### Calculated values of density and Poisson's ratio for crystals of space group P3m1

For 14 crystals of space group P3m1, the table gives the density and Poisson's ratio as we calculate them with SevenNet-0, using SevenNet.

```
crystal,density (g/cm³),Poisson's ratio
TaSi2C3,6.482,0.3273
NbVCN,6.765,0.3292
Li3LaAsP,3.911,0.2668
ZnInNiAs,7.273,0.4240
Nb2Cu3Ag,8.653,0.4363
Be3HgS4,4.345,0.2959
TaNbN2,9.399,0.3930
Li3LaSeC,4.331,0.2368
LaLuY2O6,6.858,0.4036
HgCdSe2,6.418,0.3860
In2CO,6.317,0.3490
Al2GaSb3,4.477,0.3372
InAlN2,5.300,0.3116
ZrNb2Mn8Al,7.721,0.4239
```

The Poisson's ratio ranges from 0.2368 for Li3LaSeC to 0.4363 for Nb2Cu3Ag. Crystals with a higher density mostly have a higher Poisson's ratio as well. TaNbN2 and ZnInNiAs go against this tendency. The density of TaNbN2 is higher (9.399 g/cm³ against 7.273 g/cm³), yet its Poisson's ratio is lower (0.3930 against 0.4240). Among the crystals that contain lanthanum, 3 in all, the mean Poisson's ratio is 0.3024. For the rest it is 0.3649.